For 10 point defects in crystals that contain tellurium, the table gives maximum shift of a host atom, defect formation energy and outward shift of the neighbours. The values come from PBEsol calculations run in CP2K 2026.2.

```
crystal	crystal structure	defect	max. shift of a host atom (Å)	defect formation energy (eV)	mean outward shift of neighbours (Å)
HfSnTe2S2	Imma	Sn-on-Hf antisite, cell of 24 atoms	0.12	3.07	0.125
Ge3TeSeS	P3m1	S vacancy, cell of 23 atoms	0.17	2.32	-0.058
Ge3PbTe4	Cm	Ge-on-Te antisite (site 3 of 3), cell of 24 atoms	0.32	1.69	-0.222
PbTe	rock salt	Te vacancy, cell of 31 atoms	0.49	1.44	-0.105
TiSn3Te4S4	R3m	S vacancy (next to 3 Sn), cell of 23 atoms	0.45	1.11	-0.090
Ge4Te3S	Pm	Ge vacancy (next to 1 S and 5 Te), cell of 31 atoms	0.26	0.68	-0.022
GeSn2Te2Se	P3m1	Ge vacancy, cell of 23 atoms	0.39	0.61	0.009
Cd3TeSeS	P3m1	Te-on-S antisite, cell of 24 atoms	0.30	0.28	0.201
Ag4TeSe	Pc	Ag vacancy (site 1 of 4), cell of 23 atoms	0.40	0.25	-0.086
Ge2Sb2Te5	Cm	Sb-on-Ge antisite (site 1 of 2), cell of 36 atoms	0.16	0.05	0.070
```

Crystals with a larger outward shift of the neighbours mostly have a smaller maximum shift of a host atom. The trend does not hold for the S vacancy in TiSn3Te4S4 and the Ge-on-Te antisite in Ge3PbTe4. Although the outward shift of the neighbours of the S vacancy in TiSn3Te4S4 is larger (-0.090 Å versus -0.222 Å), its maximum shift of a host atom is larger (0.45 Å versus 0.32 Å). Outward shift of the neighbours ranges from -0.222 Å for the Ge-on-Te antisite in Ge3PbTe4 up to 0.201 Å for the Te-on-S antisite in Cd3TeSeS. The energies assume neutral defects and atoms exchanged with the pure elements.